Table of lattice parameter a, density and band gap for crystals of space group P-3m1 that contain thallium

This table collects calculated lattice parameter a, density and band gap for 8 crystals of space group P-3m1 that contain thallium, obtained with PBEsol in GPAW. Band gaps calculated with PBEsol are usually smaller than measured ones.

| crystal | a (Å) | density (g/cm³) | band gap (eV) |
|---|---|---|---|
| KTlCl2 | 4.3212 | 4.225 | 3.5 |
| KTlBr2 | 4.5262 | 4.755 | 3.0 |
| KTlI2 | 4.8168 | 4.911 | 2.8 |
| InTl2Bi3 | 5.5835 | 10.903 | 0.0 |
| TiTl2F6 | 5.8702 | 6.639 | 3.7 |
| Tl2SnF6 | 6.0010 | 7.116 | 4.1 |
| Y2ScTl9 | 6.5898 | 11.480 | 0.0 |
| La2ScTl9 | 6.6803 | 11.399 | 0.0 |

Among these crystals, the lattice parameter a is largest for La2ScTl9 (6.6803 Å) and smallest for KTlCl2 (4.3212 Å). As a tendency, the lattice parameter a increases with the density. InTl2Bi3 and TiTl2F6 are one exception to this tendency: InTl2Bi3 has the higher density (10.903 g/cm³ against 6.639 g/cm³), yet its lattice parameter a is smaller (5.5835 Å against 5.8702 Å). For the 3 crystals that contain potassium, the mean lattice parameter a is 4.5547 Å, against 6.1450 Å for the rest. The series KTlCl2 4.3212 Å, KTlBr2 4.5262 Å, KTlI2 4.8168 Å shows a lattice parameter a that rises with every step down the group.